For 16 crystals of space group F-43m we calculated the elastic constant C12 and elastic constant C11 with PET-OMAD-S, running UPET, and the results are summarised below.

<table>
<tr><th>crystal</th><th>C12 (GPa)</th><th>C11 (GPa)</th></tr>
<tr><td>Li2AlPt</td><td>73.92</td><td>111.93</td></tr>
<tr><td>LiIn5Se8</td><td>43.72</td><td>57.84</td></tr>
<tr><td>ZnTeO4</td><td>60.81</td><td>63.99</td></tr>
<tr><td>TaCuW2</td><td>229.27</td><td>232.05</td></tr>
<tr><td>MgCdAgSn</td><td>69.18</td><td>44.10</td></tr>
<tr><td>Li2InPt</td><td>73.48</td><td>87.09</td></tr>
<tr><td>TaRuW2</td><td>214.33</td><td>392.72</td></tr>
<tr><td>NbVMo2</td><td>147.25</td><td>330.73</td></tr>
<tr><td>AlAgRuW</td><td>212.86</td><td>203.31</td></tr>
<tr><td>Li2GaPt</td><td>78.41</td><td>104.24</td></tr>
<tr><td>LiIn2Ge</td><td>49.67</td><td>31.87</td></tr>
<tr><td>LiGaAuPt</td><td>134.25</td><td>120.04</td></tr>
<tr><td>Li2TlCd</td><td>35.07</td><td>43.48</td></tr>
<tr><td>TiSi5N8</td><td>205.69</td><td>406.62</td></tr>
<tr><td>GaIn4CuS8</td><td>60.48</td><td>100.76</td></tr>
<tr><td>TiTaAlW</td><td>158.21</td><td>184.49</td></tr>
</table>

The highest elastic constant C11 belongs to TiSi5N8 (406.62 GPa), the lowest elastic constant C11 to LiIn2Ge (31.87 GPa). Crystals with a higher elastic constant C11 tend to have a higher elastic constant C12 as well.

Compare TiSi5N8 and TaCuW2: 406.62 GPa against 232.05 GPa for the elastic constant C11, but 205.69 GPa against 229.27 GPa for the elastic constant C12, so the elastic constant C12 of TiSi5N8 is lower despite its higher elastic constant C11. Down the group the elastic constant C11 drops steadily: Li2AlPt 111.93 GPa, Li2GaPt 104.24 GPa, Li2InPt 87.09 GPa.